Calculations with PBEsol in GPAW 26.7.0 yield the formation energy, effective hole mass and minimum direct gap for 12 crystals of four elements. These values make up the table.

| crystal | formation energy (eV/atom) | hole mass (mₑ) | minimum direct gap (eV) |
|---|---|---|---|
| Cs4MgAs2Cl12 (R-3m) | -1.566 | 1.84 | 3.11 |
| MgCdGe2P4 (I-4) | -0.203 | 0.25 | 1.35 |
| TiZnCdSe4 (I-4) | -0.671 | 0.77 | 1.30 |
| MgPb2SeS2 (I4/mmm) | -0.774 | 0.36 | 1.01 |
| BaSnPCl (R3m) | -1.167 | 0.85 | 1.10 |
| MgZnSi2O6 (C2/c) | -2.501 | 4.67 | 4.10 |
| ScZnAlC2 (P-4m2) | 0.344 | 2.16 | 0.52 |
| SiGe2SnO8 (Cmm2) | -1.942 | 1.35 | 1.72 |
| Zn2HgSeS2 (P3m1) | -0.548 | 0.19 | 0.56 |
| AlCuAs2P2 (C2) | -0.101 | 0.38 | 1.10 |
| Mg6TeSeS4 (P3m1) | -1.256 | 0.45 | 1.13 |
| Cs2Pb2Br3Cl3 (Pmmm) | -1.480 | 0.15 | 1.42 |

Where the formation energy is higher, the minimum direct gap is usually smaller. MgCdGe2P4 and BaSnPCl form an exception. The formation energy of MgCdGe2P4 (-0.203 eV/atom) is higher than that of BaSnPCl (-1.167 eV/atom). Even so, the minimum direct gap of MgCdGe2P4 (1.35 eV) is larger than that of BaSnPCl (1.10 eV). At 0.344 eV/atom, the formation energy of ScZnAlC2 is the highest in the table. At the other end stands MgZnSi2O6, with -2.501 eV/atom.